Listed here are 6 crystals that contain titanium with their band gaps. The values were calculated with WC, using GPAW. All structures used here had first been relaxed with PBEsol. Mean atomic masses are derived from the formulae, not from the calculations.

```
crystal            band gap (eV)  mean atomic mass (u)
TiNb3Co8 (P3m1)              0.0                    67
BaSrTi2O6 (Amm2)             2.0                    42
ZrHfTi2Si4 (Pm)              0.0                    60
NaLaTi2O6 (I-42m)            2.1                    35
TiO2 (P3_221)                3.4                    27
ZrTi3O8 (C222)               2.3                    30
```

On the whole, the band gap is smaller where the mean atomic mass is higher.

Calculations with WC usually underestimate band gaps relative to measured values.